Tabulated are calculated volume per atom, formation energy, band gap on the k-point mesh and maximum atomic spin moment (PBE+U, VASP 6.6.1) for 13 crystals of four elements. A gap below 0.1 eV counts as zero.

```
crystal       structure  volume per atom (Å³)  formation energy (eV/atom)  gap on the k-point mesh (eV)  max. spin moment of an atom (μB)
BaMg2V2O8           R-3                 13.41                       -2.88                          3.71                               0.0
Sr2NiB6O12          R-3                 11.01                       -2.86                          4.75                               1.8
NaCo2AgO3          C2/c                 13.04                       -1.10                          0.58                               2.6
Rb2Co2Ge2O7       P-31m                 13.24                       -1.81                          2.07                               2.7
Cs2RbCo2F7         Fmmm                 17.56                       -2.69                          3.43                               2.8
LiMgCrF6           P321                 11.12                       -3.37                          4.19                               2.9
CsRb2Fe2F7       I4/mmm                 17.50                       -2.81                          3.71                               3.8
Ti3FeAgO8            Cm                 11.58                       -2.77                          1.89                               4.3
KMn2As2O8           R-3                 15.75                       -1.90                          0.00                               4.4
Eu2Ga2Co9Ru6       R-3m                 14.34                        0.11                          0.00                               6.7
Eu2AlIr4Si4        Cmcm                 18.81                       -0.83                          0.00                               6.7
Eu5ZrSn4O15        R-3m                 14.00                       -2.78                          0.30                               6.7
Rb3GdB2O6          Pnnm                 16.52                       -2.77                          3.04                               6.8
```

Eu5ZrSn4O15 and Rb3GdB2O6 match closely in formation energy, at -2.78 eV/atom and -2.77 eV/atom, yet their band gaps on the k-point mesh are 0.30 eV and 3.04 eV. Where the formation energy is higher, the band gap on the k-point mesh is usually smaller.

Counter to this, the band gap on the k-point mesh of Rb2Co2Ge2O7 (2.07 eV) is larger than that of Eu5ZrSn4O15 (0.30 eV), although Rb2Co2Ge2O7 has the higher formation energy (-1.81 eV/atom against -2.78 eV/atom). NaCo2AgO3 and KMn2As2O8 also deviate, since NaCo2AgO3 has the higher formation energy (-1.10 eV/atom vs. -1.90 eV/atom) but the larger band gap on the k-point mesh (0.58 eV vs. 0.00 eV).